Calculated maximum zone-centre phonon frequency without LO shift, minimum optical phonon frequency and volume per atom are given for 15 crystals that contain tin. The calculations were done with MACE-MPA-0 in MACE 0.3.16. The column of mean atomic mass comes from the formula, not from the calculations.

```json
[
  {"crystal": "SrSnO2 (R3m)", "mean atomic mass (u)": 59.6, "max. phonon at Γ, no LO shift (cm⁻¹)": 484, "min. optical phonon at Γ (cm⁻¹)": 101.14, "volume per atom (Å³)": 19.17},
  {"crystal": "TiSnS (P3m1)", "mean atomic mass (u)": 66.2, "max. phonon at Γ, no LO shift (cm⁻¹)": 302, "min. optical phonon at Γ (cm⁻¹)": 43.66, "volume per atom (Å³)": 19.87},
  {"crystal": "V3Ge4Sn (P-43m)", "mean atomic mass (u)": 70.3, "max. phonon at Γ, no LO shift (cm⁻¹)": 258, "min. optical phonon at Γ (cm⁻¹)": -63.42, "volume per atom (Å³)": 24.17},
  {"crystal": "Zn6SnO7 (Imm2)", "mean atomic mass (u)": 44.5, "max. phonon at Γ, no LO shift (cm⁻¹)": 492, "min. optical phonon at Γ (cm⁻¹)": 41.57, "volume per atom (Å³)": 13.27},
  {"crystal": "TiFeSn (half-Heusler)", "mean atomic mass (u)": 74.1, "max. phonon at Γ, no LO shift (cm⁻¹)": 183, "min. optical phonon at Γ (cm⁻¹)": 135.70, "volume per atom (Å³)": 18.05},
  {"crystal": "SnPbTe2 (R-3m)", "mean atomic mass (u)": 145.3, "max. phonon at Γ, no LO shift (cm⁻¹)": 106, "min. optical phonon at Γ (cm⁻¹)": 25.60, "volume per atom (Å³)": 34.14},
  {"crystal": "ZnCuSn4O10 (Amm2)", "mean atomic mass (u)": 47.7, "max. phonon at Γ, no LO shift (cm⁻¹)": 667, "min. optical phonon at Γ (cm⁻¹)": -34.46, "volume per atom (Å³)": 13.57},
  {"crystal": "Si5Ge5Sn2 (P3m1)", "mean atomic mass (u)": 61.7, "max. phonon at Γ, no LO shift (cm⁻¹)": 387, "min. optical phonon at Γ (cm⁻¹)": 37.33, "volume per atom (Å³)": 23.86},
  {"crystal": "Mg2HfSnO6 (P4/mmm)", "mean atomic mass (u)": 44.2, "max. phonon at Γ, no LO shift (cm⁻¹)": 849, "min. optical phonon at Γ (cm⁻¹)": -215.19, "volume per atom (Å³)": 13.19},
  {"crystal": "TaSn (P6_3/mmc)", "mean atomic mass (u)": 149.8, "max. phonon at Γ, no LO shift (cm⁻¹)": 184, "min. optical phonon at Γ (cm⁻¹)": -66.18, "volume per atom (Å³)": 27.14},
  {"crystal": "HfNbSnPbO6 (F-43m)", "mean atomic mass (u)": 69.3, "max. phonon at Γ, no LO shift (cm⁻¹)": 714, "min. optical phonon at Γ (cm⁻¹)": -131.58, "volume per atom (Å³)": 14.05},
  {"crystal": "TiGe2SnO6 (P4/mmm)", "mean atomic mass (u)": 40.8, "max. phonon at Γ, no LO shift (cm⁻¹)": 809, "min. optical phonon at Γ (cm⁻¹)": -248.87, "volume per atom (Å³)": 12.52},
  {"crystal": "VMn2Sn (Ama2)", "mean atomic mass (u)": 69.9, "max. phonon at Γ, no LO shift (cm⁻¹)": 215, "min. optical phonon at Γ (cm⁻¹)": 27.13, "volume per atom (Å³)": 14.97},
  {"crystal": "SiSn (C2/c)", "mean atomic mass (u)": 73.4, "max. phonon at Γ, no LO shift (cm⁻¹)": 386, "min. optical phonon at Γ (cm⁻¹)": 61.21, "volume per atom (Å³)": 27.14},
  {"crystal": "Ca2Sn (antifluorite)", "mean atomic mass (u)": 66.3, "max. phonon at Γ, no LO shift (cm⁻¹)": 155, "min. optical phonon at Γ (cm⁻¹)": 132.76, "volume per atom (Å³)": 35.56}
]
```

A tendency is seen between volume per atom and maximum zone-centre phonon frequency without LO shift. Where the volume per atom is larger, the maximum zone-centre phonon frequency without LO shift is mostly lower. One exception is SiSn compared with TiFeSn: SiSn has the larger volume per atom of the two (27.14 Å³ against 18.05 Å³), yet its maximum zone-centre phonon frequency without LO shift is higher (386 cm⁻¹ against 183 cm⁻¹). For Zn6SnO7, the volume per atom is 13.27 Å³, and for Mg2HfSnO6, 13.19 Å³. These are nearly the same. The maximum zone-centre phonon frequency without LO shift values, 492 cm⁻¹ and 849 cm⁻¹, are not. Negative values in the table stand for imaginary frequencies. Where such a value appears, the structure is not stable in the form given.